Calculated density, formation energy and effective electron mass for crystals that contain scandium

For 15 crystals that contain scandium, density, formation energy and effective electron mass were computed with WC, using SIESTA 5.4.2, and are collected below.

| crystal | density (g/cm³) | formation energy (eV/atom) | electron mass (mₑ) |
|---|---|---|---|
| Sc2AlGaN4 (Cm) | 4.93 | -1.5616 | 0.39 |
| ScInN2 (R3m) | 5.19 | -1.0429 | 0.20 |
| Sc5In2N7 (R-3m) | 5.61 | -1.6502 | 0.47 |
| ScInSi2O7 (C2) | 4.19 | -2.8310 | 0.53 |
| ScInSiGeO7 (P1) | 4.58 | -2.4920 | 0.42 |
| Sc2AlInN4 (P3m1) | 4.38 | -1.4187 | 0.25 |
| ScAlGaBiO6 (R3) | 6.76 | -2.4283 | 0.65 |
| LaScAl2O6 (Imm2) | 5.39 | -3.4076 | 1.58 |
| ScAlGaInS6 (R3) | 3.79 | -1.0996 | 0.50 |
| ScGa2InSe6 (R3) | 5.50 | -0.7651 | 0.07 |
| ScInN2 (P-1) | 6.45 | -1.1538 | 0.17 |
| NaSc2AgO4 (C2/m) | 4.93 | -2.6824 | 0.46 |
| Sc5Ga2N7 (R-3m) | 5.10 | -1.7538 | 0.37 |
| ScIn3O6 (R3) | 6.36 | -2.1195 | 0.25 |
| ScAlIn2O6 (R3) | 5.76 | -2.5741 | 0.32 |

On the whole, effective electron mass and formation energy move in opposite directions. Where the effective electron mass is larger, the formation energy is mostly lower. Not every pair follows the tendency. The effective electron mass of ScAlGaInS6 is larger than that of ScIn3O6 (0.50 mₑ versus 0.25 mₑ), while its formation energy of -1.0996 eV/atom is higher than the -2.1195 eV/atom of ScIn3O6. A further pair goes against the trend as well. Compared with ScAlIn2O6, Sc5In2N7 has the larger effective electron mass, 0.47 mₑ against 0.32 mₑ, but its formation energy, at -1.6502 eV/atom, is higher than the -2.5741 eV/atom of ScAlIn2O6. Looking down the effective electron mass column, the values run from 0.07 mₑ for ScGa2InSe6 to 1.58 mₑ for LaScAl2O6. Among the 10 crystals that contain indium, the mean effective electron mass comes to 0.32 mₑ, while the others have a mean of 0.69 mₑ. Caveat: calculations of this kind say nothing about whether each of these crystals can be made. Some exist only on paper.